For 15 crystals that contain sulfur, Debye temperature and Poisson's ratio were calculated with PET-OMat-S, using UPET. The results are collected below.

```
crystal	structure	elastic Debye temperature (K)	Poisson's ratio
CrMoC2S2	P2/m	568	0.233
Li3NbS4	P-43m	204	0.267
SnPb5Se3S3	C2/m	199	0.283
Zn4SnS5	R3m	315	0.293
Pb4TeSeS2	C2/m	181	0.299
Zn2In2Se3S	P4/mmm	256	0.301
Zn2Cr3AlS8	R-3m	408	0.304
Zn3HgSe2S2	Cm	243	0.313
BaTiAg2S4	I222	205	0.323
CdHg5S6	Pm	178	0.343
MgCdSeS	P3m1	232	0.344
MgAg2SiS4	Pmn2_1	264	0.352
Cu2SO	R-3m	385	0.355
MnCdS2	C2/m	252	0.374
MgBeCd2S4	P3m1	247	0.377
```

No consistent trend connects the Debye temperatures to the Poisson's ratios in this set. The 4 crystals that contain cadmium have a mean Poisson's ratio of 0.359, the others one of 0.302.